Listed here are the bulk modulus and Young's modulus of 10 crystals of two elements, as obtained from PBE calculations run in the unnamed plane-wave code.

| crystal | structure | bulk modulus (GPa) | Young's modulus (GPa) |
|---|---|---|---|
| In2O3 | R-3c | 150.2 | 157.23 |
| ScS | rock salt | 100.3 | 138.80 |
| Ag2O | CdI2 type | 95.1 | 61.31 |
| MnAl | P4/mmm | 131.5 | 206.83 |
| In2O3 | Fdd2 | 119.2 | 127.41 |
| In4Cu | I4/mmm | 41.1 | 8.93 |
| NiF2 | rutile | 108.1 | 108.25 |
| RhRu3 | P-6m2 | 296.1 | 421.15 |
| InW3 | Fm-3m | 231.6 | 135.08 |
| HfZn2 | cubic Laves | 110.9 | 148.14 |

If one sorts the crystals by bulk modulus, the Young's modulus mostly increases along with it: a higher bulk modulus tends to come with a higher Young's modulus. One exception is In2O3 (Fdd2). Its bulk modulus is higher than that of ScS (119.2 GPa against 100.3 GPa), and still its Young's modulus, at 127.41 GPa, is lower than that of ScS, at 138.80 GPa. The bulk modulus ranges from 41.1 GPa for In4Cu to 296.1 GPa for RhRu3.